For each of 18 crystals that contain selenium, we calculated the shear modulus and mean nearest-neighbour distance with SevenNet-l3i5, using SevenNet 0.13.0, and the results are collected in the table below.

| crystal | structure | shear modulus (GPa) | mean nearest-neighbour distance (Å) |
|---|---|---|---|
| VPbSeO2 | P4/mmm | 33 | 2.26 |
| TiPbSeO2 | P4/mmm | 51 | 2.29 |
| MnBe3Se4 | P-43m | 32 | 2.32 |
| La2SeSO2 | Cmc2_1 | 34 | 2.35 |
| Li2ZnGeSe2S2 | Fmm2 | 16 | 2.35 |
| Zn7SeS6 | R3m | 28 | 2.37 |
| NbCu3Se3S | R3m | 16 | 2.39 |
| Zn4TeSe2S | P-42m | 20 | 2.46 |
| Ga2CuAuSe4 | I-4 | 17 | 2.47 |
| Zn3Te2Se | P6_3mc | 20 | 2.58 |
| LaFeSe3 | cubic perovskite | 20 | 2.60 |
| Zr2HfGeSe8 | P-42m | 13 | 2.64 |
| La2HSe2F | P-6m2 | 39 | 2.65 |
| Ca5Se4O | I4/mmm | 29 | 2.71 |
| Hg3TeSe2 | Imm2 | 12 | 2.74 |
| Mg2Cd3Te4Se | Cm | 12 | 2.76 |
| KNa2Se3 | Amm2 | 9 | 2.82 |
| KInSe2 | R-3m | 15 | 2.95 |

The mean nearest-neighbour distance runs against the shear modulus here. In most pairs of crystals, the one with the higher shear modulus has the smaller mean nearest-neighbour distance. One exception is worth pointing out: La2HSe2F has a higher shear modulus than Li2ZnGeSe2S2 (39 GPa against 16 GPa), but its mean nearest-neighbour distance is larger, 2.65 Å compared with 2.35 Å. KInSe2 stands out with the largest mean nearest-neighbour distance in the table (2.95 Å), while the smallest mean nearest-neighbour distance belongs to VPbSeO2 (2.26 Å).